## Crystals of two elements and their volume per atom and formation energy

The table below lists the volume per atom and formation energy of 7 crystals of two elements. All values were calculated with PBEsol in GPAW.

```
crystal,structure,volume per atom (Å³),formation energy (eV/atom)
SrB6,Pm-3m,10.4,-0.441
CoNi3,P6_3/mmc,10.5,0.018
Al3Co,P-3m1,14.1,-0.139
HfMo,WC type,18.5,0.375
Al3Cd5,Amm2,20.0,0.130
Si7Sn9,Pm,27.7,0.158
Cd3Bi2,Pn-3m,32.5,0.226
```

Where the formation energy is higher, the volume per atom is mostly larger too. The tendency does not hold for HfMo and Si7Sn9. Of the two, HfMo has the higher formation energy, at 0.375 eV/atom compared with 0.158 eV/atom. Its volume per atom, however, is smaller: 18.5 Å³ compared with 27.7 Å³.